## Maximum gap near the Fermi level, substitution energy, distance to the site's neighbours and change in volume per atom across a set of point defects in crystals that contain sulfur

The table below gives the maximum gap near the Fermi level, substitution energy, distance to the site's neighbours and change in volume per atom of 7 point defects in crystals that contain sulfur, calculated with HSE06+D3(BJ) in the unnamed plane-wave code.

```
crystal	crystal structure	defect	max. gap near the Fermi level (eV)	substitution energy (eV)	mean distance to neighbours (Å)	change in volume (%)
NbS3	P-1	W-doped, cell of 32 atoms	0.42	2.62	2.49	-1.875
Zn2In2S5	R3m	Cd-doped, cell of 36 atoms	1.21	0.43	2.49	1.062
TiS2	CdI2 type	Se-doped, cell of 27 atoms	0.38	0.49	2.52	0.965
GeS2	P4_2/nmc	Bi-doped, cell of 24 atoms	1.19	2.06	2.57	3.790
SnS2	P6_3mc	Te-doped, cell of 54 atoms	1.47	2.05	2.63	0.444
HfS3	P2_1/m	Sb-doped, cell of 32 atoms	0.55	4.11	2.84	2.046
Hf2PtS6	P-3m1	I-doped, cell of 36 atoms	0.89	1.08	2.89	1.733
```

If we sort the table by maximum gap near the Fermi level, Te-doped SnS2 comes out on top with 1.47 eV and Se-doped TiS2 at the bottom with 0.38 eV. If you look for a link between substitution energy and maximum gap near the Fermi level in these data, you will not find a clear one. We consider only neutral defects, with energies given for exchange of atoms with the pure elements.